## Density of states near the Fermi level, net spin moment per atom and degree of spin polarisation near the Fermi level of crystals that contain vanadium

The table lists the density of states near the Fermi level, net spin moment per atom and degree of spin polarisation near the Fermi level of 8 crystals that contain vanadium, calculated with r2SCAN in VASP 6.6.1.

```
crystal	DOS within 0.2 eV of the Fermi level (states/eV per atom)	net moment per atom (μB)	degree of spin polarisation (%)
V2O3 (R-3c)	0.51	0.80	100
Sc3V3Tl2C2 (P-4m2)	0.40	0.56	34
VAlO3 (cubic perovskite)	0.44	0.40	100
VSnS4 (Cmmm)	0.30	0.18	74
ZrVSiC (R3m)	0.48	0.19	3
VSi3C4 (P3m1)	0.17	0.10	19
Ba2VPN4 (P4mm)	0.19	0.13	40
SrMgZrVO6 (F-43m)	0.28	0.10	100
```

The density of states near the Fermi level is highest for V2O3, at 0.51 states/eV per atom, and lowest for VSi3C4, at 0.17 states/eV per atom. The density of states near the Fermi level mostly rises with the net spin moment per atom: a larger net spin moment per atom tends to come with a higher density of states near the Fermi level. The trend fails for Sc3V3Tl2C2 against ZrVSiC. With the larger net spin moment per atom (0.56 μB against 0.19 μB), Sc3V3Tl2C2 has the lower density of states near the Fermi level (0.40 states/eV per atom against 0.48 states/eV per atom).